### Computed formation energy, band gap and volume per atom across crystals of four elements

For 9 crystals of four elements I computed the formation energy, band gap and volume per atom with PW91 in SIESTA, and the results are collected in the table below. Keep in mind that PW91 tends to give band gaps smaller than those measured. PW91 usually gives volumes slightly larger than measured, and so densities that are slightly too low.

| crystal | structure | formation energy (eV/atom) | band gap (eV) | volume per atom (Å³) |
|---|---|---|---|---|
| Sc2AlInO6 | R3 | -3.05 | 3.26 | 11.365 |
| BaSrTi2O6 | I4mm | -3.29 | 1.79 | 12.815 |
| Sc2Al3GaN6 | P3m1 | -1.46 | 1.13 | 9.774 |
| ZnIn4CdSe8 | C2 | -0.60 | 0.80 | 28.867 |
| AlGaInN3 | P3m1 | -0.66 | 0.73 | 12.881 |
| GeBiSbTe4 | I-4m2 | -0.02 | 0.00 | 34.042 |
| Ga3In2Sb4P | R3m | -0.12 | 0.00 | 31.127 |
| Ga8SbP5N2 | R3m | -0.22 | 0.00 | 19.921 |
| AlInNi2Cu2 | P3m1 | 0.11 | 0.00 | 14.068 |

On the whole, a larger band gap goes along with a smaller volume per atom in this set. This does not hold for ZnIn4CdSe8 and AlInNi2Cu2: the band gap of ZnIn4CdSe8 is larger (0.80 eV compared with 0.00 eV), but its volume per atom is larger, 28.867 Å³ against 14.068 Å³. The volume per atom spans from 9.774 Å³ for Sc2Al3GaN6 up to 34.042 Å³ for GeBiSbTe4. Averaged over the 3 entries that contain antimony, the volume per atom is 28.363 Å³, while the remaining crystals average 14.962 Å³.